Crystals of space group Cmmm and their transverse speed of sound, Poisson's ratio, mean nearest-neighbour distance and Young's modulus

The table contains 12 crystals of space group Cmmm. For each crystal it shows the transverse speed of sound, Poisson's ratio, mean nearest-neighbour distance and Young's modulus, calculated with PET-OMat-S in UPET 0.3.1.

| crystal | transverse speed of sound (km/s) | Poisson's ratio | mean nearest-neighbour distance (Å) | Young's modulus (GPa) |
|---|---|---|---|---|
| CaZn4Pd | 2.321 | 0.295 | 2.7106 | 88.38 |
| LaCu2Pt3 | 2.017 | 0.330 | 2.6922 | 144.21 |
| FeCoPt2 | 2.465 | 0.223 | 2.6808 | 226.50 |
| Al6CuPt3Ir2 | 2.260 | 0.352 | 2.6455 | 161.12 |
| Al3Pt5 | 2.324 | 0.322 | 2.6226 | 210.97 |
| VWSi2Ge2 | 3.865 | 0.201 | 2.6188 | 304.57 |
| CrCu5 | 2.428 | 0.330 | 2.5583 | 130.54 |
| CoRu | 3.554 | 0.210 | 2.5454 | 328.71 |
| GdCoNi4 | 2.695 | 0.295 | 2.4831 | 171.37 |
| Sc3GaN4 | 4.961 | 0.242 | 2.2045 | 296.08 |
| MgCdF4 | 2.651 | 0.340 | 2.0652 | 80.83 |
| WMoO6 | 4.565 | 0.231 | 1.9138 | 259.76 |

When the crystals are compared by Young's modulus, those with a higher Young's modulus mostly have a lower Poisson's ratio. Al6CuPt3Ir2 and CaZn4Pd do not follow this tendency. Al6CuPt3Ir2 has the higher Young's modulus (161.12 GPa against 88.38 GPa), but its Poisson's ratio is higher (0.352 against 0.295). The Young's modulus is highest for CoRu, at 328.71 GPa, and lowest for MgCdF4, at 80.83 GPa.